For 11 crystals that contain palladium, the volume per atom and density were calculated in SevenNet with SevenNet-l3i5, and the table collects the results. Unlike the other columns, the mean atomic mass was fixed by the formula alone.

| crystal | structure | mean atomic mass (u) | volume per atom (Å³) | density (g/cm³) |
|---|---|---|---|---|
| PdSn | Pnma | 113 | 19.952 | 9.4 |
| Ag2PdSn | Heusler | 110 | 18.330 | 10.0 |
| CdPd | CsCl type | 109 | 17.709 | 10.3 |
| MgPd3 | I4/mmm | 86 | 15.743 | 9.1 |
| PdPt | CsCl type | 151 | 15.739 | 15.9 |
| Pd2Pt2Si3Ge | Pm | 95 | 15.675 | 10.1 |
| Pd3Ge | Cu3Au type | 98 | 15.302 | 10.6 |
| Pd4Si3Ge | R3 | 73 | 14.759 | 8.2 |
| NiPdSi | half-Heusler | 64 | 14.346 | 7.5 |
| Fe3Pd | Fm-3m | 68 | 12.828 | 8.9 |
| Ag2PdSiO4 | I-4m2 | 52 | 12.160 | 7.1 |

Where the mean atomic mass was higher, the density was usually higher too. One exception was PdSn: its mean atomic mass was higher than that of Pd3Ge (113 u against 98 u), yet its density was lower (9.4 g/cm³ against 10.6 g/cm³). PdSn was less dense than Pd3Ge although its atoms were heavier, because they took up more room (19.952 Å³ per atom against 15.302 Å³). For the crystals that contain silicon, 4 in all, the mean density came to 8.2 g/cm³. The others averaged 10.6 g/cm³. PdPt had the highest density, 15.9 g/cm³, and Ag2PdSiO4 the lowest, 7.1 g/cm³.